### Calculated longitudinal speed of sound and shear modulus of crystals that contain mercury

Below are longitudinal speed of sound and shear modulus of 10 crystals that contain mercury, all computed with PET-OMat-S in UPET 0.3.1.

\begin{tabular}{lrrr}
\hline
crystal & structure & longitudinal speed of sound (km/s) & shear modulus (GPa) \\
\hline
Mn2HgPb & P4/mmm & 2.27 & 7.77 \\
HgPdPb4 & I422 & 2.35 & 12.31 \\
Hg4TeSeS2 & P1 & 2.85 & 13.61 \\
MgHgTeSe & Pmm2 & 3.17 & 13.68 \\
HgS & wurtzite & 3.16 & 16.01 \\
Mg3Zn2Hg3Se8 & Cmm2 & 3.58 & 17.84 \\
HgPdPtTe3 & C2/m & 2.79 & 18.42 \\
YHg & R-3m & 3.14 & 22.52 \\
Zn4HgS5 & R3m & 4.62 & 29.02 \\
Hg2Re2O7 & Fd-3m & 5.28 & 83.55 \\
\hline
\end{tabular}

The longitudinal speed of sound is highest for Hg2Re2O7, at 5.28 km/s, and lowest for Mn2HgPb, at 2.27 km/s. A higher shear modulus tends to go with a higher longitudinal speed of sound. Compare HgPdPtTe3 with MgHgTeSe. With 18.42 GPa, HgPdPtTe3 has the higher shear modulus (against 13.68 GPa), yet its longitudinal speed of sound of 2.79 km/s is lower than the 3.17 km/s of MgHgTeSe.